Here we compare bulk modulus and minimum optical phonon frequency for 15 crystals of four elements. The values come from calculations with SevenNet-l3i5, run in SevenNet. The mean atomic mass is not a calculated result. It follows from the formula.

```
crystal     structure  mean atomic mass (u)  bulk modulus (GPa)  min. optical phonon at Γ (cm⁻¹)
TaNb2CN2           Cm                 67.80                 294                              141
Ta2NbWP4         P3m1                 95.32                 229                               87
Si2GeSnO8        P2/m                 31.29                 229                              149
NbVCo3Cu3       P-4m2                 63.91                 216                               72
YAl2GaN4         P2/m                 33.58                 214                               80
TiCo6SiGe5       P6mm                 60.98                 176                              -54
TiWSi2Ge2        F222                 72.19                 156                              111
GdFeCoGe2       I-4m2                 83.46                 121                              107
Sr4ScNbO8        C2/m                 44.02                 115                              -93
AlGa6As5P2         Cm                 62.99                  65                               66
In2Pd3PCl         R3m                 87.90                  64                               34
AlIn2SbAs2       Imm2                 88.04                  50                               43
MgZn2CdSe4       P3m1                 72.92                  48                               32
BaZnSeO            Pm                 74.42                  43                               24
GaInBiAs         P3m1                117.11                  37                               41
```

Compare the two ends. TaNb2CN2 shows the highest bulk modulus, 294 GPa. GaInBiAs shows the lowest bulk modulus, 37 GPa. Look at minimum optical phonon frequency and bulk modulus side by side. A higher minimum optical phonon frequency usually comes with a higher bulk modulus. Not every crystal fits. AlIn2SbAs2 has a higher minimum optical phonon frequency than TiCo6SiGe5 (43 cm⁻¹ against -54 cm⁻¹), but a lower bulk modulus (50 GPa against 176 GPa). Group the crystals by whether they contain indium. There are 3 that do, with a mean bulk modulus of 50 GPa. The others have a mean of 159 GPa. Some entries in the table are negative. These are imaginary frequencies, written with a minus sign. They tell us that the structure is unstable as given.